Product of resistivity and mean free path, volume per atom and c-axis Drude plasma energy of crystals of space group I4/mmm that contain arsenic

For 10 crystals of space group I4/mmm that contain arsenic, the table gives the product of resistivity and mean free path, volume per atom and c-axis Drude plasma energy as calculated with PBE in VASP.

```json
[
  {"crystal": "LaRu2As2", "resistivity × mean free path (×10⁻¹⁶ Ω m²)": 15.01, "volume per atom (Å³)": 19.2, "c-axis Drude plasma energy (eV)": 5.4},
  {"crystal": "LaPd2As2", "resistivity × mean free path (×10⁻¹⁶ Ω m²)": 18.27, "volume per atom (Å³)": 19.9, "c-axis Drude plasma energy (eV)": 4.8},
  {"crystal": "TaAs2", "resistivity × mean free path (×10⁻¹⁶ Ω m²)": 7.62, "volume per atom (Å³)": 17.0, "c-axis Drude plasma energy (eV)": 7.9},
  {"crystal": "CaPd2As2", "resistivity × mean free path (×10⁻¹⁶ Ω m²)": 14.62, "volume per atom (Å³)": 19.5, "c-axis Drude plasma energy (eV)": 5.8},
  {"crystal": "LaCo2As2", "resistivity × mean free path (×10⁻¹⁶ Ω m²)": 14.19, "volume per atom (Å³)": 17.4, "c-axis Drude plasma energy (eV)": 4.5},
  {"crystal": "BaPd2As2", "resistivity × mean free path (×10⁻¹⁶ Ω m²)": 15.75, "volume per atom (Å³)": 21.9, "c-axis Drude plasma energy (eV)": 4.9},
  {"crystal": "BaRu2As2", "resistivity × mean free path (×10⁻¹⁶ Ω m²)": 27.40, "volume per atom (Å³)": 21.7, "c-axis Drude plasma energy (eV)": 2.3},
  {"crystal": "SrRu2As2", "resistivity × mean free path (×10⁻¹⁶ Ω m²)": 23.55, "volume per atom (Å³)": 20.1, "c-axis Drude plasma energy (eV)": 3.3},
  {"crystal": "SrPd2As2", "resistivity × mean free path (×10⁻¹⁶ Ω m²)": 14.35, "volume per atom (Å³)": 20.4, "c-axis Drude plasma energy (eV)": 5.8},
  {"crystal": "SrCo2As2", "resistivity × mean free path (×10⁻¹⁶ Ω m²)": 14.03, "volume per atom (Å³)": 18.4, "c-axis Drude plasma energy (eV)": 3.0}
]
```

On the whole, the product of resistivity and mean free path is larger where the volume per atom is larger. BaPd2As2 goes against this tendency. Its volume per atom is larger than that of SrRu2As2 (21.9 Å³ against 20.1 Å³), yet its product of resistivity and mean free path, 15.75 ×10⁻¹⁶ Ω m², is smaller than the 23.55 ×10⁻¹⁶ Ω m² of SrRu2As2.